**Crystals that contain gallium and their calculated bulk modulus and density**

Calculations with PET-OMAD-S in UPET 0.3.1 yielded the bulk modulus and density of 10 crystals that contain gallium, which are listed below.

| crystal | structure | bulk modulus (GPa) | density (g/cm³) |
|---|---|---|---|
| YSc2GaN4 | R3m | 190 | 5.5 |
| Ga3In3SbAs2P3 | Cm | 59 | 5.1 |
| AlGa3SbAs2P | Pm | 63 | 4.8 |
| Ga3InTl4Se8 | P-42m | 30 | 7.1 |
| GaInCu2Te4 | I-4 | 50 | 6.0 |
| AlGa2As3 | P3m1 | 65 | 4.8 |
| Al2GaBN4 | P3m1 | 213 | 4.1 |
| GaAlAs2 | P4/mmm | 78 | 5.6 |
| BaGaSnH | P3m1 | 40 | 5.9 |
| GaInSe2 | Pmn2_1 | 29 | 5.9 |

The data indicate an inverse tendency: where the bulk modulus is higher, the density is mostly lower. Not all crystals follow this pattern. The bulk modulus is higher for YSc2GaN4 (190 GPa) than for AlGa3SbAs2P (63 GPa), whereas the density of YSc2GaN4 (5.5 g/cm³) is higher than that of AlGa3SbAs2P (4.8 g/cm³).

The mean bulk modulus is 42 GPa for the 4 crystals that contain indium and 108 GPa for the rest of the set. The highest bulk modulus in the table is that of Al2GaBN4, at 213 GPa, whereas GaInSe2, at 29 GPa, has the lowest.